The band gaps shown here for 13 crystals that contain lithium come from r2SCAN+rVV10 calculations run in VASP 6.6.1. These calculations start from structures that were relaxed with PBEsol beforehand. No calculation is needed for the mean atomic mass, since the formula fixes it.

```
crystal     structure  band gap (eV)  mean atomic mass (u)
Li8SnO6           R-3          4.829                    18
LiHC2O2           P-1          3.557                    11
KLiTa2O6         Pmm2          2.617                    50
Li3AgF4         Im-3m          2.426                    26
Li2TaNbO6      P4/mmm          2.017                    38
CaLiP           P-62m          1.730                    26
K3Li3AsP          R3m          1.563                    31
Li2FeP2Te6       P312          0.250                    82
LiWO2            R-3m          0.000                    56
LiGa2AgO4        P3m1          0.000                    40
Li2Cd2PN          R3m          0.000                    47
Li2AlGa2Ge         P1          0.000                    42
LiGa2Ir       Heusler          0.000                    85
```

In most cases, the crystals with a larger band gap show a lower mean atomic mass. KLiTa2O6 and K3Li3AsP go against the trend. With 2.617 eV against 1.563 eV, KLiTa2O6 has the larger band gap, yet its mean atomic mass of 50 u is higher than the 31 u of K3Li3AsP. On average, the band gap is 0.000 eV for the 3 crystals that contain gallium and 1.899 eV for the rest.